Crystals of the Cu3Au type: calculated Fermi velocity, formation energy, lattice parameter a and bulk modulus

Calculations with PBEsol in Quantum ESPRESSO 7.5 supplied the Fermi velocity, formation energy, lattice parameter a and bulk modulus shown here for 8 crystals of the Cu3Au type.

| crystal | mean Fermi velocity (×10⁵ m/s) | formation energy (eV/atom) | a (Å) | bulk modulus (GPa) |
|---|---|---|---|---|
| Pd3Pt | 2.8 | −0.012 | 3.884 | 229.3 |
| PdPt3 | 3.2 | −0.025 | 3.901 | 272.9 |
| MgCd3 | 12.4 | −0.065 | 4.355 | 56.5 |
| AlCu3 | 10.2 | −0.194 | 3.630 | 154.0 |
| NbCd3 | 4.9 | 0.104 | 4.226 | 114.9 |
| YSn3 | 7.2 | −0.523 | 4.639 | 66.1 |
| TaFe3 | 3.3 | −0.058 | 3.627 | 235.7 |
| TaAg3 | 2.1 | 0.627 | 4.095 | 147.3 |

Among all entries, TaAg3 shows the highest formation energy (0.627 eV/atom) and YSn3 the lowest (−0.523 eV/atom). Across the table, formation energy mostly falls as Fermi velocity increases, so a higher Fermi velocity tends to mean a lower formation energy. Consider MgCd3 and YSn3. Although the Fermi velocity of MgCd3 is higher (12.4 ×10⁵ m/s against 7.2 ×10⁵ m/s), its formation energy is higher: −0.065 eV/atom against −0.523 eV/atom. NbCd3 is another exception: its Fermi velocity is higher than that of PdPt3 (4.9 ×10⁵ m/s vs. 3.2 ×10⁵ m/s), yet its formation energy is higher (0.104 eV/atom vs. −0.025 eV/atom).